Calculated effective electron mass, mean nearest-neighbour distance and minimum direct gap for crystals that contain oxygen

We calculated the effective electron mass, mean nearest-neighbour distance and minimum direct gap of 10 crystals that contain oxygen with r2SCAN, using VASP, and collect the values below.

```
crystal            electron mass (mₑ)  mean nearest-neighbour distance (Å)  minimum direct gap (eV)
Cu5Ag3O4 (C2)                     1.4                                 1.90                     0.55
Ca2SO (Pmma)                      0.6                                 2.56                     1.44
Ti2SiSnO8 (Pmmm)                  0.9                                 1.90                     1.73
TaAsO4 (P-4m2)                    0.5                                 2.02                     1.75
SrTiAl2O6 (I-42m)                 1.4                                 1.96                     1.93
Nb2SbPO10 (Pm)                    0.8                                 1.78                     1.95
ZrSn2PbO6 (Fm-3m)                 0.3                                 2.25                     2.15
ScTaPb2O6 (Fm-3m)                 0.3                                 2.17                     3.06
NbPO5 (C2/c)                      0.9                                 1.64                     3.36
Ca2NbBiO6 (Amm2)                  0.8                                 2.00                     3.59
```

The mean nearest-neighbour distance spans from 1.64 Å for NbPO5 to 2.56 Å for Ca2SO. In most pairs of crystals, the one with the larger effective electron mass has the smaller mean nearest-neighbour distance. An exception appears between SrTiAl2O6 (effective electron mass 1.4 mₑ, mean nearest-neighbour distance 1.96 Å) and Nb2SbPO10 (effective electron mass 0.8 mₑ, mean nearest-neighbour distance 1.78 Å). The effective electron mass is larger for SrTiAl2O6, but its mean nearest-neighbour distance is larger. The comparison of Cu5Ag3O4 with NbPO5 gives one more exception. With 1.4 mₑ, the effective electron mass of Cu5Ag3O4 is larger than the 0.9 mₑ of NbPO5, but the mean nearest-neighbour distance of Cu5Ag3O4 is larger, 1.90 Å against 1.64 Å.